For 15 point defects in crystals that contain ruthenium, I calculated change in volume per atom, density of states near the Fermi level and distance to the site's neighbours with PBE in Quantum ESPRESSO, and the table collects them.

\begin{tabular}{lrrrrr}
\hline
crystal & crystal structure & defect & change in volume (\%) & DOS within 0.4 eV of the Fermi level (states/eV per atom) & mean distance to neighbours (Å) \\
\hline
BaSrRu2O6 & Imm2 & 16.7\% N & -0.79 & 0.4 & 1.804 \\
LaAl2Ru2B & P4/mmm & 12.5\% C & -0.37 & 0.4 & 2.050 \\
RhRuO4 & P2\_1/c & 12.5\% As & 14.91 & 0.5 & 2.169 \\
LaRu2P2 & I4/mmm & 25\% Ag & 3.39 & 0.7 & 2.490 \\
NbRuB & P-62m & 16.7\% S & 2.78 & 0.6 & 2.558 \\
AlFeNiRu & F-43m & Pt-doped, cell of 32 atoms & 0.56 & 0.8 & 2.573 \\
RuSi & CsCl type & Sn-doped, cell of 32 atoms & 2.28 & 0.2 & 2.641 \\
NbRu3 & P4/mmm & 16.7\% Cu, −1.6\% biaxial strain in the (001) plane & -1.59 & 1.0 & 2.717 \\
RhRu4 & P6\_3/mmc & 25\% Pt & 0.58 & 1.0 & 2.759 \\
Pt2Ru3 & I4/mmm & 25\% Pd, −0.8\% biaxial strain in the (001) plane & -0.23 & 1.1 & 2.771 \\
Al3Ru2 & I4/mmm & 6.67\% Ga & 0.13 & 0.3 & 2.794 \\
Ti2Al3Ru3 & P-4m2 & Pt-doped, cell of 32 atoms & 0.44 & 0.6 & 2.808 \\
LiIn2Ru & Heusler & Pb-doped, cell of 32 atoms & 0.72 & 0.5 & 2.835 \\
ScRu3C & Pm-3m & 25\% Hf & 0.04 & 0.6 & 2.864 \\
LaRu3B2 & P6/mmm & 16.7\% Y & -0.54 & 0.7 & 3.154 \\
\hline
\end{tabular}

The largest change in volume per atom in the table belongs to RhRuO4 with 12.5% As at 14.91 %, and the smallest to NbRu3 with 16.7% Cu at -1.59 %. Distance to the site's neighbours and change in volume per atom show no clear relation here.